# Fermi velocity, degree of spin polarisation near the Fermi level, density of states near the Fermi level and maximum atomic spin moment in crystals with the Heusler structure, calculated values

The table lists Fermi velocity, degree of spin polarisation near the Fermi level, density of states near the Fermi level and maximum atomic spin moment for 9 crystals with the Heusler structure. All values were calculated with rSCAN in VASP. The calculations use structures relaxed beforehand with PBEsol.

```
crystal,mean Fermi velocity (×10⁵ m/s),degree of spin polarisation (%),DOS within 0.2 eV of the Fermi level (states/eV per atom),max. spin moment of an atom (μB)
MnNi2Sn,5.7,23,0.50,3.83
MnNi2Si,5.1,25,0.52,3.64
FePd2Pt,3.4,35,0.68,3.47
PrTl2Cd,1.7,77,1.84,2.16
FeCoPd2,2.1,90,1.65,3.31
ZrCo2Sn,5.3,99,0.19,1.20
TiCo2Sn,4.4,100,0.22,1.19
HfCo2Sn,5.5,100,0.18,1.18
VCo2Sn,1.8,100,0.81,1.15
```

The Fermi velocity mostly runs against the density of states near the Fermi level. A higher density of states near the Fermi level tends to mean a lower Fermi velocity. MnNi2Sn goes against this: its density of states near the Fermi level is higher than that of ZrCo2Sn (0.50 states/eV per atom against 0.19 states/eV per atom), yet its Fermi velocity is higher (5.7 ×10⁵ m/s against 5.3 ×10⁵ m/s). The series TiCo2Sn 0.22 states/eV per atom, ZrCo2Sn 0.19 states/eV per atom, HfCo2Sn 0.18 states/eV per atom replaces one element by the next one down its group. The density of states near the Fermi level decreases every time.